Table of density and elastic constant C13 for a set of crystals of three elements

Here are 18 crystals of three elements with their density and elastic constant C13. Every value was computed with SevenNet-l3i5, and the runs were done in SevenNet.

| crystal | structure | density (g/cm³) | C13 (GPa) |
|---|---|---|---|
| InNi3Sn2 | P6/mmm | 8.3 | 76 |
| PdPtSi | P-62m | 12.4 | 162 |
| YGaO3 | P6_3cm | 5.4 | 132 |
| Ni2AuSn | P-6m2 | 10.6 | 113 |
| CsHfSb | P4/nmm | 5.6 | -1 |
| Sr2Cd5Cu5 | P-6m2 | 6.9 | 49 |
| Al2Ni9Ge | P-3m1 | 8.0 | 125 |
| Fe7Pd6Pt | P4/mmm | 10.3 | 150 |
| TiW2B6 | R-3m | 10.0 | 181 |
| FeCoSn2 | P6/mmm | 8.3 | 67 |
| Ta3Al3C5 | P6_3/mmc | 9.1 | 135 |
| Cu2BrCl | P3m1 | 4.7 | 37 |
| GdGaO3 | R3c | 7.7 | 71 |
| ScAuF4 | R-3m | 6.4 | 46 |
| Mg2PI | R3m | 2.9 | 9 |
| Fe6SiSn | R-3m | 8.0 | 97 |
| RbAgBr2 | P-3m1 | 4.5 | 16 |
| FePtP | P-62m | 11.2 | 172 |

As a rule, though not without exceptions, a crystal with a higher density in this table also has a higher elastic constant C13. Compare FeCoSn2 with YGaO3: the density is higher for FeCoSn2 (8.3 g/cm³ against 5.4 g/cm³), while the elastic constant C13 is lower (67 GPa against 132 GPa).

The 3 crystals that contain platinum have a mean elastic constant C13 of 161 GPa, compared with 77 GPa for the rest. The elastic constant C13 spans from -1 GPa for CsHfSb up to 181 GPa for TiW2B6.